**A table of crystals of space group Cm that contain nitrogen with their band gaps**

The table below lists the band gaps of 14 crystals of space group Cm that contain nitrogen, as calculated with SCAN in VASP. The crystal structures used here had previously been relaxed with PBEsol. The mean atomic mass in the table is not a result of the calculations. It follows directly from the chemical formula. Whether each of these crystals can be made is not settled by calculations of this kind. Some of them exist only on paper.

```
crystal	band gap (eV)	mean atomic mass (u)
Ta5NbN3	0.000	116
HfTaNb5N7	0.000	66
In4BrN3Cl2	0.271	65
GaIn3N4	0.272	59
TiTaNb5N7	0.000	57
YScInN3	1.405	48
InB2SbN2	0.000	48
GaB2SbN2	0.217	40
InB2AsN2	0.661	40
Al4Ga4SbN7	0.000	38
Al2InN3	2.119	35
InB2PN2	0.929	33
ScAl3Ga2N6	3.634	29
AlBN2	4.797	16
```

The series InB2PN2 0.929 eV, InB2AsN2 0.661 eV, InB2SbN2 0.000 eV differs only in one element, taken from successive rows of the same group. Along it, the band gap decreases throughout. The band gap and the mean atomic mass tend to move in opposite directions: where the band gap is larger, the mean atomic mass is mostly lower. One exception is GaIn3N4. Its band gap of 0.272 eV exceeds the 0.000 eV of Al4Ga4SbN7, while its mean atomic mass, at 59 u, is higher than that of Al4Ga4SbN7, at 38 u.